**Elastic constant C44, density and elastic constant C33 calculated for crystals of space group I-42m**

Using SIESTA with LDA, we computed the elastic constant C44, density and elastic constant C33 of 9 crystals of space group I-42m, and the table reports the results.

```
crystal,C44 (GPa),density (g/cm³),C33 (GPa)
AlCd2AgS4,27,4.6,84.07
Si7Sn,67,3.1,138.46
AlCd2AgTe4,22,5.8,62.19
CsRb2TaO8,7,5.3,65.65
AlCd2AgSe4,22,5.5,71.12
CdAg2GeTe4,19,6.1,61.29
CaAg2GeO4,8,5.6,112.26
AlAgHg2Te4,22,6.9,64.71
Si7Ge,73,2.8,150.04
```

Crystals with a higher density tend to have a lower elastic constant C33, although the trend is not strict. An example that departs from the trend is CaAg2GeO4. Its density of 5.6 g/cm³ lies above the 5.3 g/cm³ of CsRb2TaO8, yet its elastic constant C33 is higher: 112.26 GPa against 65.65 GPa. Although the density of AlCd2AgSe4 (5.5 g/cm³) is close to that of CaAg2GeO4 (5.6 g/cm³), their elastic constants C33 differ clearly, at 71.12 GPa and 112.26 GPa. In the series AlCd2AgS4 4.6 g/cm³, AlCd2AgSe4 5.5 g/cm³, AlCd2AgTe4 5.8 g/cm³, only one element changes, moving down a group of the periodic table, and the density rises at each step.